Here we look at 9 films with (111) faces. Their band gap, surface energy and ionisation energy were calculated with LDA in Quantum ESPRESSO 7.5 and are given in the table.

```
crystal        crystal structure    film  band gap (eV)  surface energy (J/m²)  ionisation energy (eV)
Ag2O(111)                  Pn-3m   8.0 Å            0.6                  0.736                    5.40
Cu2O(111)                  Pn-3m   4.8 Å            0.8                  1.084                    5.51
K2Se(111)           antifluorite  12.9 Å            2.0                  0.216                    3.61
Na2Te(111)          antifluorite  16.4 Å            2.1                  0.242                    4.31
K2S(111)            antifluorite  12.5 Å            2.2                  0.235                    3.50
Cs2GeCl6(111)              Fm-3m   5.7 Å            2.3                  0.134                    6.73
Cs2TeCl6(111)              Fm-3m  17.4 Å            2.4                  0.122                    6.23
PbF2(111)               fluorite  17.0 Å            4.1                  0.328                    6.67
CaF2(111)               fluorite   9.2 Å            6.9                  0.561                    8.42
```

Crystals with a larger band gap mostly have a higher ionisation energy as well. Not every pair fits. K2S(111) has a band gap of 2.2 eV and Ag2O(111) one of 0.6 eV, so the band gap of K2S(111) is larger, but the ionisation energy of K2S(111) is lower: 3.50 eV, compared with 5.40 eV for Ag2O(111). A similar exception appears for Na2Te(111) and Cu2O(111). Here the band gap of Na2Te(111) is larger, 2.1 eV against 0.8 eV for Cu2O(111), but the ionisation energy of Na2Te(111) is lower: 4.31 eV compared with 5.51 eV.